**Effective electron mass and band gap for a set of crystals that contain oxygen**

Using SIESTA with RPBE, we calculated the effective electron mass and band gap of 14 crystals that contain oxygen. Here are the numbers. The crystal structures used here had been relaxed beforehand with PBE. Unlike the other columns, the mean atomic mass is simply worked out from the formula.

| crystal | structure | electron mass (mₑ) | mean atomic mass (u) | band gap (eV) |
|---|---|---|---|---|
| La2TaAlO7 | Cmmm | 0.3 | 54.34 | 0.7 |
| HfWO5 | Pmn2_1 | 0.8 | 63.19 | 0.9 |
| SrSn2PbO6 | I-42m | 0.5 | 62.82 | 1.3 |
| La2LuAlO6 | P4/mmm | 0.7 | 57.58 | 1.4 |
| Zr2HfSiO8 | Pmm2 | 0.4 | 43.08 | 1.6 |
| Li4TiS3O | Cmc2_1 | 2.9 | 20.87 | 1.8 |
| Ba2TiSnO6 | P4/mmm | 0.4 | 53.72 | 2.0 |
| ScIn3O6 | R3 | 0.3 | 48.54 | 2.1 |
| ZrHfPb2O6 | R3m | 0.4 | 78.01 | 3.1 |
| ZrO2 | fluorite | 0.8 | 41.07 | 3.3 |
| Ba2SrHf3O9 | P4/mmm | 0.5 | 69.45 | 3.6 |
| LuAl2GaO6 | R3 | 0.4 | 39.47 | 3.7 |
| LaLuO3 | P2_1/m | 1.5 | 72.38 | 4.0 |
| MgSiO3 | R3c | 0.4 | 20.08 | 5.0 |

For the band gap, the range runs from 0.7 eV for La2TaAlO7 up to 5.0 eV for MgSiO3. For this set of crystals, knowing the mean atomic mass tells us little about the band gap.